## Density and isotopically pure lattice thermal conductivity at 300 K for a set of crystals of space group P3m1

Data: density and isotopically pure lattice thermal conductivity at 300 K of 11 crystals of space group P3m1, each value calculated in UPET with PET-OMAD-S.

\begin{tabular}{lrr}
\hline
crystal & density (g/cm³) & lattice thermal conductivity at 300 K, single isotopes (W/(m K)) \\
\hline
AlBP2 & 2.63 & 57.3 \\
Ga3AsP2 & 4.57 & 33.8 \\
Zn3CdSeS3 & 4.72 & 10.1 \\
MgCd2Se3 & 4.89 & 4.7 \\
Ga6Sb2AsP3 & 4.96 & 14.1 \\
AlIn2Sb3 & 5.27 & 9.7 \\
Cd3HgS4 & 5.55 & 3.3 \\
Cd2HgS3 & 5.79 & 2.5 \\
YScInN3 & 6.37 & 8.5 \\
Cd2HgSe3 & 6.46 & 1.5 \\
Cd2HgTe3 & 6.50 & 1.4 \\
\hline
\end{tabular}

Crystals with a higher density mostly have a lower isotopically pure lattice thermal conductivity at 300 K. An exception: AlIn2Sb3, with a higher density than MgCd2Se3 (5.27 g/cm³ against 4.89 g/cm³), has an isotopically pure lattice thermal conductivity at 300 K of 9.7 W/(m K), which is higher than the 4.7 W/(m K) of MgCd2Se3. The isotopically pure lattice thermal conductivity at 300 K decreases at every step along Cd2HgS3 2.5 W/(m K), Cd2HgSe3 1.5 W/(m K), Cd2HgTe3 1.4 W/(m K), where only one element changes down a group. Averaged over the 3 crystals that contain phosphorus, the isotopically pure lattice thermal conductivity at 300 K is 35.1 W/(m K). Averaged over the others, it is 5.2 W/(m K).